Crystals that contain oxygen compared by minimum direct gap and effective hole mass

The table lists minimum direct gap and effective hole mass for 8 crystals that contain oxygen, calculated with vdW-DF2 in SIESTA 5.4.2. Structural relaxation was done beforehand, with PBEsol. The column for mean atomic mass is taken from the formula, not from the calculations.

```
crystal              mean atomic mass (u)  minimum direct gap (eV)  hole mass (mₑ)
MgZn4CdO6 (Cm)                         41                    1.096            0.63
TiSiO4 (I4_1md)                        23                    1.556            1.61
ZrHfSnPbO6 (F-43m)                     69                    2.242            0.47
Hf2SnPb3O9 (P4/mmm)                    83                    2.679            1.80
AlBiO3 (R3c)                           57                    3.163            1.55
SrZr2PbO6 (I-42m)                      57                    3.542            1.89
AlGaO3 (C2/m)                          29                    3.670            4.18
SrCaZr2O6 (Amm2)                       41                    3.994            1.70
```

The minimum direct gap and the effective hole mass tend to rise together: a larger minimum direct gap usually comes with a larger effective hole mass. SrCaZr2O6 and SrZr2PbO6 go against this. The minimum direct gap is 3.994 eV for SrCaZr2O6 and 3.542 eV for SrZr2PbO6, while the effective hole mass is 1.70 mₑ for SrCaZr2O6 and 1.89 mₑ for SrZr2PbO6, so SrCaZr2O6 has the smaller effective hole mass despite its larger minimum direct gap.